# Calculated surface energy, ionisation energy and band gap of films that contain oxygen

The table lists the surface energy, ionisation energy and band gap of 7 films that contain oxygen, calculated with HSE06 in the unnamed code.

| crystal | crystal structure | film | surface energy (J/m²) | ionisation energy (eV) | band gap (eV) |
|---|---|---|---|---|---|
| SrSnO3(001) | Pnma | 5.7 Å | 1.07 | 6.01 | 3.539 |
| Mg2ZnCdO4(11-20) | P3m1 | 8.3 Å | 1.03 | 6.35 | 2.899 |
| Li3AlGa2O6(010) | Cm | 4.6 Å | 0.89 | 7.20 | 3.949 |
| GaHO2(010) | Pnma | 7.4 Å | 1.30 | 7.72 | 4.367 |
| ThZrTiO6(010) | Cm | 3.9 Å | 0.84 | 7.73 | 5.445 |
| SnO2(101) | rutile | 13.3 Å | 1.63 | 8.28 | 2.326 |
| RbReO4(001) | I4_1/a | 16.2 Å | 0.13 | 8.69 | 5.955 |

No crystal in the table exceeds the band gap of RbReO4(001) (5.955 eV), and none falls below that of SnO2(101) (2.326 eV). A larger band gap is, for most entries, accompanied by a lower surface energy. This does not apply to every pair. GaHO2(010) has a larger band gap than Mg2ZnCdO4(11-20) (4.367 eV and 2.899 eV) and nevertheless a higher surface energy (1.30 J/m² and 1.03 J/m²).